This table holds calculated distance to the site's neighbours and maximum gap near the Fermi level for 8 phosphorus-doped crystals that contain oxygen. The method is r2SCAN, and the program is VASP 6.6.1.

```
crystal,crystal structure,defect,mean distance to neighbours (Å),max. gap near the Fermi level (eV)
SrCaO2,R-3m,"P-doped, cell of 28 atoms",2.760,1.77
LiNbO2,P6_3/mmc,"P-doped, cell of 32 atoms",2.322,1.42
Mg7ZnO8,P2/m,"P-doped, cell of 32 atoms",2.321,2.17
Ag2O,Pn-3m,"P-doped, cell of 24 atoms",2.288,0.34
Li2O,antifluorite,"P-doped, cell of 48 atoms",2.271,3.69
Al2SiO5,Pnma,"P-doped, cell of 32 atoms",2.090,2.38
Na3SbO4,P-43n,"P-doped, cell of 32 atoms",1.555,2.87
GeO2,P4_12_12,"P-doped, cell of 24 atoms",1.539,3.92
```

Crystals with a larger maximum gap near the Fermi level mostly have a smaller distance to the site's neighbours. P-doped SrCaO2 and P-doped Ag2O go against this. P-doped SrCaO2 has the larger maximum gap near the Fermi level, 1.77 eV to 0.34 eV, while its distance to the site's neighbours of 2.760 Å is larger than the 2.288 Å of P-doped Ag2O. The distance to the site's neighbours ranges from 1.539 Å for P-doped GeO2 up to 2.760 Å for P-doped SrCaO2.